Worked example with crystals of three elements and their elastic constant C11, band gap, mean nearest-neighbour distance and transverse speed of sound

We calculated the elastic constant C11, band gap, mean nearest-neighbour distance and transverse speed of sound for 12 crystals of three elements and collected the results in the table below. The method was LDA, and the program was SIESTA 5.4.2.

```
crystal	C11 (GPa)	band gap (eV)	mean nearest-neighbour distance (Å)	transverse speed of sound (km/s)
Ge2SeS (R-3m)	140	0.0	2.7122	3.2
Ga3AsN2 (I-4m2)	219	0.0	2.0574	3.2
LiInS2 (P3m1)	74	0.6	2.3766	2.1
Be5SeS4 (I-4m2)	208	2.7	2.0875	4.9
Sn3Te2Se (P-3m1)	97	0.0	3.0655	2.3
Li3TaS4 (P-43m)	32	3.0	2.3391	1.5
Sc2InN3 (P-3m1)	425	0.9	2.2315	4.7
Al2InAs3 (I-4m2)	128	1.2	2.4771	2.9
RbAlO2 (Fd-3m)	125	3.4	2.1171	3.3
Pb3SeS2 (P-3m1)	107	0.2	2.9610	2.1
ZrCoP (half-Heusler)	338	1.3	2.4291	3.7
AlIn2N3 (I-4m2)	271	0.7	2.0258	3.3
```

The highest transverse speed of sound in the table belonged to Be5SeS4, with 4.9 km/s, and the lowest to Li3TaS4, with 1.5 km/s. The transverse speed of sound and the elastic constant C11 tended to move together. Crystals whose transverse speed of sound was higher mostly had an elastic constant C11 that was higher. The trend breaks for Be5SeS4 and ZrCoP. Although the transverse speed of sound of Be5SeS4 is higher (4.9 km/s, compared with 3.7 km/s for ZrCoP), the elastic constant C11 of Be5SeS4 is lower (208 GPa, compared with 338 GPa).

It is common for LDA to give band gaps smaller than those found by measurement.